The table below lists density and mean nearest-neighbour distance for 13 crystals that contain lutetium, calculated with CHGNet 0.3.0 in the chgnet package. Mean atomic masses follow from the formulas alone and are not part of the computed results.

| crystal | structure | density (g/cm³) | mean nearest-neighbour distance (Å) | mean atomic mass (u) |
|---|---|---|---|---|
| LuAu | CsCl type | 14.0 | 3.0600 | 186 |
| LuInAu2 | Heusler | 13.7 | 2.9969 | 171 |
| Lu3InN | Pm-3m | 10.5 | 2.5378 | 131 |
| LuCo2 | cubic Laves | 11.2 | 2.6307 | 98 |
| LuNi4Sn | F-43m | 10.3 | 2.6083 | 88 |
| Lu2O3 | P-3m1 | 10.4 | 2.2200 | 80 |
| LuTaO4 | C2/c | 9.7 | 1.9745 | 70 |
| LuCo3B2 | P6/mmm | 9.7 | 2.2071 | 62 |
| Lu2VBiO8 | I-4 | 8.2 | 1.9717 | 61 |
| La2LuScO6 | Pm | 6.7 | 2.2006 | 59 |
| LuBO3 | R-3c | 6.9 | 1.5574 | 47 |
| LaLuAl2O6 | I-42m | 7.3 | 2.0044 | 46 |
| LuAl2GaO6 | R3 | 6.5 | 1.9327 | 39 |

Among these crystals the mean nearest-neighbour distance is largest for LuAu (3.0600 Å) and smallest for LuBO3 (1.5574 Å). In general, the mean atomic mass is higher where the mean nearest-neighbour distance is larger. Compared with LuTaO4, La2LuScO6 has a larger mean nearest-neighbour distance, 2.2006 Å against 1.9745 Å. Its mean atomic mass, however, is lower: 59 u against 70 u.